Calculations with PBE, carried out in VASP 6.6.1, yielded the effective electron mass and band gap of the 6 crystals of space group I4/mmm that contain oxygen shown in the table. The crystal structures had previously been relaxed with PBEsol. Unlike the other columns, the mean atomic mass is derived directly from the formula rather than calculated.

| crystal | electron mass (mₑ) | mean atomic mass (u) | band gap (eV) |
|---|---|---|---|
| SiO2 | 0.60 | 20.0 | 5.39 |
| Sr2ScNbO6 | 0.59 | 40.9 | 2.74 |
| Ba2Ca3As2O2 | 0.56 | 64.1 | 1.15 |
| Na2BeO2 | 0.44 | 17.4 | 2.47 |
| Zr2Pb3O7 | 0.41 | 76.3 | 2.10 |
| Sr4Sb2O | 0.21 | 87.1 | 0.90 |

With 5.39 eV, the band gap of SiO2 is the largest in the table. That of Sr4Sb2O, 0.90 eV, is the smallest. A larger effective electron mass is in general accompanied by a larger band gap. The tendency is not followed by Ba2Ca3As2O2 and Na2BeO2. Although the effective electron mass of Ba2Ca3As2O2 is larger (0.56 mₑ against 0.44 mₑ), its band gap is smaller than that of Na2BeO2 (1.15 eV against 2.47 eV). Nearly equal effective electron mass (0.60 mₑ for SiO2, 0.59 mₑ for Sr2ScNbO6) does not imply similar band gap here, as the values of 5.39 eV and 2.74 eV show. Measured band gaps are usually larger than those calculated with PBE.